**Crystals of space group I-4 that contain oxygen: calculated volume per atom and band gap**

For 8 crystals of space group I-4 that contain oxygen we calculated the volume per atom and band gap with PBE, using VASP 6.6.1, and the results are collected in the table below.

| crystal | volume per atom (Å³) | band gap (eV) |
|---|---|---|
| Ba2WMoO8 | 17.53 | 4.14 |
| AlAsO4 | 17.05 | 4.25 |
| AlPO4 | 16.13 | 5.65 |
| BaSrHfSnO6 | 14.25 | 3.76 |
| TaOsSb2O8 | 13.00 | 0.00 |
| CaTiSnPbO6 | 12.73 | 2.47 |
| LiScZrHfO6 | 12.55 | 3.07 |
| AlNO4 | 11.35 | 5.67 |

Sorting the crystals by volume per atom gives no clear ordering of the band gap. The band gap is largest for AlNO4 (5.67 eV) and smallest for TaOsSb2O8 (0.00 eV). Taken as a group, the 3 crystals that contain aluminium average 5.19 eV in band gap, against 2.69 eV for all other entries.